**Crystals of the CsCl type: Drude plasma energy and density of states near the Fermi level**

LDA (VWN) calculations performed in FLEUR MaX-R8.1 provide the Drude plasma energy and density of states near the Fermi level of the 6 crystals of the CsCl type collected here. Prior to these calculations, all structures were relaxed with PBEsol. Of the quantities in the table, the mean atomic mass alone is fixed by the formula and is not a calculated result.

```
crystal	Drude plasma energy (eV)	DOS within 0.2 eV of the Fermi level (states/eV per atom)	mean atomic mass (u)
HfRu	4.49	0.2	140
ScAg	4.91	0.9	76
ZrRu	4.95	0.3	96
YCu	5.22	0.6	76
AlNi	7.26	0.4	43
MgAg	8.53	0.3	66
```

Mean atomic mass and Drude plasma energy are negatively correlated in this set: crystals whose mean atomic mass is higher mostly have a lower Drude plasma energy. One exception concerns ZrRu and ScAg. The mean atomic mass is higher for ZrRu (96 u) than for ScAg (76 u), whereas the Drude plasma energy is higher for ZrRu (4.95 eV) than for ScAg (4.91 eV). MgAg and HfRu mark the two ends of the Drude plasma energy range, at 8.53 eV and 4.49 eV respectively.